## Calculated shear modulus, volume per atom and minimum optical phonon frequency for a set of crystals of space group Pm that contain germanium

The table lists the shear modulus, volume per atom and minimum optical phonon frequency of 10 crystals of space group Pm that contain germanium, calculated at the SevenNet-l3i5 level with SevenNet.

| crystal | shear modulus (GPa) | volume per atom (Å³) | min. optical phonon at Γ (cm⁻¹) |
|---|---|---|---|
| Pd3PtGe2Sn2 | 20.4 | 18.430 | 59 |
| Zr2Hf2Si3Ge | 58.9 | 17.861 | 87 |
| PtIrSiGe | 32.9 | 15.759 | 35 |
| CoNiPt2Ge4 | 34.9 | 15.077 | 65 |
| Ni3PtGe4 | 37.4 | 14.457 | 79 |
| Co2Pt2Si3Ge | 46.7 | 13.764 | 42 |
| Ni3PtSi2Ge2 | 43.2 | 13.738 | 84 |
| Ni3RuSi3Ge | 51.5 | 13.029 | 127 |
| Ni6Ir2Si3Ge | 41.4 | 12.229 | 69 |
| Si2GeSnO8 | 138.3 | 9.483 | 148 |

A higher shear modulus is, for the most part, accompanied by a higher minimum optical phonon frequency. One departure from the trend concerns Co2Pt2Si3Ge and Ni3PtGe4: the shear modulus of Co2Pt2Si3Ge is higher (46.7 GPa versus 37.4 GPa), yet its minimum optical phonon frequency (42 cm⁻¹) is lower than that of Ni3PtGe4 (79 cm⁻¹).